# Tabulated longitudinal speed of sound, Debye temperature, density and mean nearest-neighbour distance of crystals that contain molybdenum

The following table contains calculated values of the longitudinal speed of sound, Debye temperature, density and mean nearest-neighbour distance for 12 crystals that contain molybdenum. The calculations were performed in MACE with MACE-MPA-0.

| crystal | longitudinal speed of sound (km/s) | elastic Debye temperature (K) | density (g/cm³) | mean nearest-neighbour distance (Å) |
|---|---|---|---|---|
| IrMo (R-3m) | 5.52 | 398.53 | 15.94 | 2.7609 |
| TaMo2 (CdI2 type) | 5.84 | 370.53 | 12.55 | 2.7545 |
| NbWMo3 (Fmm2) | 6.20 | 402.38 | 11.57 | 2.7242 |
| V2Mo (cubic Laves) | 6.32 | 425.81 | 7.71 | 2.6114 |
| Co4WMo3 (P-6m2) | 5.29 | 304.82 | 11.15 | 2.6033 |
| NbMoAs4 (P2/c) | 5.68 | 405.63 | 7.71 | 2.5789 |
| MoSiGe (Pmn2_1) | 6.96 | 543.29 | 7.20 | 2.5606 |
| Ta2NbCo12Mo (Imm2) | 5.82 | 441.82 | 10.83 | 2.4930 |
| ZrIr2MoSi2 (Pmc2_1) | 5.73 | 407.18 | 11.49 | 2.4846 |
| TiAl2Mo3C2 (P3m1) | 7.10 | 553.70 | 6.45 | 2.2693 |
| TiNb2MoN4 (P-3m1) | 8.64 | 702.94 | 7.69 | 2.1766 |
| Ti3MoN4 (Pmmm) | 8.41 | 685.63 | 6.36 | 2.0967 |

As a rule, though not without exceptions, the crystals with the higher longitudinal speed of sound are also those with the higher Debye temperature. One exception is TaMo2, compared with NbMoAs4. Although the longitudinal speed of sound of TaMo2 is higher (5.84 km/s against 5.68 km/s), its Debye temperature (370.53 K) is lower than that of NbMoAs4 (405.63 K). The results for NbWMo3 and Ta2NbCo12Mo do not follow the tendency either. NbWMo3 shows the higher longitudinal speed of sound of the two (6.20 km/s compared with 5.82 km/s), whereas its Debye temperature, at 402.38 K, is lower than the value of 441.82 K obtained for Ta2NbCo12Mo. The highest longitudinal speed of sound in the table belongs to TiNb2MoN4 (8.64 km/s). The lowest belongs to Co4WMo3 (5.29 km/s). For the 3 crystals in the table that contain titanium, the mean longitudinal speed of sound amounts to 8.05 km/s. The remaining crystals average 5.93 km/s.